## Point defects in crystals that contain tantalum: calculated density of states near the Fermi level and defect formation energy

The following table summarises calculated density of states near the Fermi level and defect formation energy for 14 point defects in crystals that contain tantalum, obtained with r2SCAN in VASP.

| crystal | crystal structure | defect | DOS within 0.4 eV of the Fermi level (states/eV per atom) | defect formation energy (eV) |
|---|---|---|---|---|
| ZrTaIr2Si2 | Pmn2_1 | Ir-on-Zr antisite, cell of 24 atoms | 0.43 | 2.622 |
| TaNbAsP | Imm2 | P vacancy, cell of 35 atoms | 0.28 | 4.628 |
| TaMoN2 | P-6 | Mo vacancy (site 2 of 3), cell of 35 atoms | 0.33 | -1.132 |
| TiTaNb2C4 | P4mm | Ti vacancy, cell of 31 atoms | 0.27 | 5.937 |
| HfTa2NbC4 | C2/m | Hf-on-Ta antisite, cell of 32 atoms | 0.28 | -0.904 |
| Ta2Nb4C3 | Cm | Ta vacancy (site 2 of 2), cell of 26 atoms | 0.45 | 5.070 |
| Ta5Ge3 | I4/mcm | Ta vacancy (4-fold site), cell of 31 atoms | 0.35 | 1.598 |
| TaNbC | P3m1 | Ta-on-Nb antisite, cell of 27 atoms | 0.28 | -0.133 |
| TiTaSi4 | F222 | Si vacancy (14-fold site), cell of 35 atoms | 0.32 | 2.123 |
| Ta8Pt | I4/mmm | Pt-on-Ta antisite (8-fold site), cell of 27 atoms | 0.80 | 1.295 |
| Ta4Nb4CN3 | P3m1 | O interstitial, cell of 49 atoms | 0.40 | -2.824 |
| TaSi2 | P6_222 | O interstitial, cell of 28 atoms | 0.26 | 0.149 |
| TaNbRu6 | C2/m | Ru vacancy (next to 1 Nb, 8 Ru and 3 Ta), cell of 31 atoms | 1.00 | 2.306 |
| Ba2NaTa3O9 | P-3m1 | B interstitial, cell of 31 atoms | 0.18 | 3.930 |

At 1.00 states/eV per atom, the density of states near the Fermi level of the Ru vacancy in TaNbRu6 is highest among these crystals, and at 0.18 states/eV per atom, that of the B interstitial in Ba2NaTa3O9 is lowest. The density of states near the Fermi level and the defect formation energy do not appear to be related in any consistent way for these crystals. All defects considered here are neutral. Their energies are given for atoms exchanged with the pure elements.